**Calculated effective hole mass, effective electron mass and elastic constant C13 for crystals of four elements**

The effective hole mass, effective electron mass and elastic constant C13 shown here for 7 crystals of four elements were obtained by calculation, with LDA as the method and VASP as the program. The column for mean atomic mass is determined by the formula alone, not by the calculations.

| crystal | hole mass (mₑ) | mean atomic mass (u) | electron mass (mₑ) | C13 (GPa) |
|---|---|---|---|---|
| Sc2AlGaO6 (P-6m2) | 1.10 | 28 | 0.58 | 156.04 |
| Ga4Sb2AsP (I-4) | 0.09 | 79 | 0.04 | 48.82 |
| BaLiTeF (P4/nmm) | 0.60 | 73 | 0.48 | 34.09 |
| Li5InTeN2 (P4/mmm) | 0.64 | 34 | 0.22 | 25.92 |
| Cs2SnPbI6 (P4/m) | 0.10 | 135 | 0.12 | 11.96 |
| Cs2RbTaSe8 (I-42m) | 1.04 | 97 | 0.62 | 10.00 |
| CsPbBr2Cl (P4/mmm) | 0.12 | 107 | 0.17 | 8.11 |

The highest elastic constant C13 in the table belongs to Sc2AlGaO6, at 156.04 GPa, and the lowest to CsPbBr2Cl, at 8.11 GPa. The elastic constant C13 and the mean atomic mass tend to run against each other. Where the elastic constant C13 is higher, the mean atomic mass is mostly lower.

One exception is Ga4Sb2AsP compared with Li5InTeN2. Although the elastic constant C13 of Ga4Sb2AsP is higher, at 48.82 GPa against 25.92 GPa, its mean atomic mass of 79 u is higher than the 34 u of Li5InTeN2. Among the crystals, 3 contain caesium. Their mean elastic constant C13 is 10.02 GPa, whereas that of the others is 66.22 GPa.